## Density, band gap and mean nearest-neighbour distance of crystals that contain lead

The following table collects density, band gap and mean nearest-neighbour distance for 10 crystals that contain lead. These are calculated values, obtained with r2SCAN+rVV10 using the unnamed plane-wave code. Unlike the other columns, the mean atomic mass does not come from the calculations but from the formula of each crystal.

<table>
<tr><th>crystal</th><th>structure</th><th>density (g/cm³)</th><th>mean atomic mass (u)</th><th>band gap (eV)</th><th>mean nearest-neighbour distance (Å)</th></tr>
<tr><td>LaPbO</td><td>P4/nmm</td><td>8.402</td><td>120.70</td><td>0.000</td><td>2.66</td></tr>
<tr><td>Pb4Se3S</td><td>Pmmm</td><td>8.060</td><td>137.22</td><td>0.484</td><td>3.03</td></tr>
<tr><td>Zr2Pb2N3F3</td><td>Pmmm</td><td>7.751</td><td>69.59</td><td>0.000</td><td>2.26</td></tr>
<tr><td>HgPbSe2</td><td>P3m1</td><td>7.013</td><td>141.43</td><td>0.688</td><td>2.72</td></tr>
<tr><td>Si3Sn2Pb2C3</td><td>R3m</td><td>7.003</td><td>77.21</td><td>0.000</td><td>2.26</td></tr>
<tr><td>Sr2MgNb2PbO9</td><td>P-3m1</td><td>6.365</td><td>49.10</td><td>3.405</td><td>2.13</td></tr>
<tr><td>SiPbTeC</td><td>R3m</td><td>5.851</td><td>93.72</td><td>0.397</td><td>2.13</td></tr>
<tr><td>PbBr2</td><td>P3m1</td><td>5.784</td><td>122.34</td><td>2.865</td><td>3.04</td></tr>
<tr><td>SnPb2I6</td><td>P-3m1</td><td>5.718</td><td>143.83</td><td>2.256</td><td>3.22</td></tr>
<tr><td>Mg2PbSe2S</td><td>P-3m1</td><td>5.578</td><td>74.30</td><td>1.328</td><td>2.76</td></tr>
</table>

Crystals with a larger mean nearest-neighbour distance tend to have a higher mean atomic mass as well. The tendency is not without exceptions. Compare Zr2Pb2N3F3 with SiPbTeC: the mean nearest-neighbour distance of Zr2Pb2N3F3, 2.26 Å, is larger than the 2.13 Å of SiPbTeC, and yet the mean atomic mass of Zr2Pb2N3F3, 69.59 u, is lower than that of SiPbTeC, 93.72 u. The mean nearest-neighbour distance is almost the same for HgPbSe2 and Mg2PbSe2S, at 2.72 Å and 2.76 Å. Their mean atomic masses, 141.43 u and 74.30 u, differ clearly. Calculations of this kind do not tell us whether all of these crystals can actually be made, and some of them exist only on paper.